Calculated densities for crystals of space group P-4m2

For this part of the report, 13 crystals of space group P-4m2 were calculated with PBE in VASP 6.6.1, and their densities are given in the table. No calculation was needed for the mean atomic mass, as it was obtained from the formula of each crystal.

```
crystal	mean atomic mass (u)	density (g/cm³)
BC7	12	3.32
Si	28	1.71
Zr3SiO8	36	5.40
Nb2SiO3	44	5.81
Be2Se3	51	4.13
Be3Sb2	54	4.71
HfTi2S4	57	5.04
Al3Pt	69	6.49
Ta2Al3Sn	94	8.50
Sb2Se3	96	5.98
Ge2Sb3Se	98	6.50
PrGa2Sb3	108	6.75
ZnCd5Te6	116	5.50
```

The highest density in the table was found for Ta2Al3Sn, at 8.50 g/cm³, while the lowest density was that of Si, at 1.71 g/cm³. Crystals with a higher mean atomic mass tended to have a higher density as well. An exception to this was ZnCd5Te6: its mean atomic mass (116 u) was higher than that of Ta2Al3Sn (94 u), but its density (5.50 g/cm³) was lower than that of Ta2Al3Sn (8.50 g/cm³). ZnCd5Te6 was the less dense of the two despite its heavier atoms. This was because its volume per atom, 35.0 Å³, was larger than that of Ta2Al3Sn, 18.3 Å³.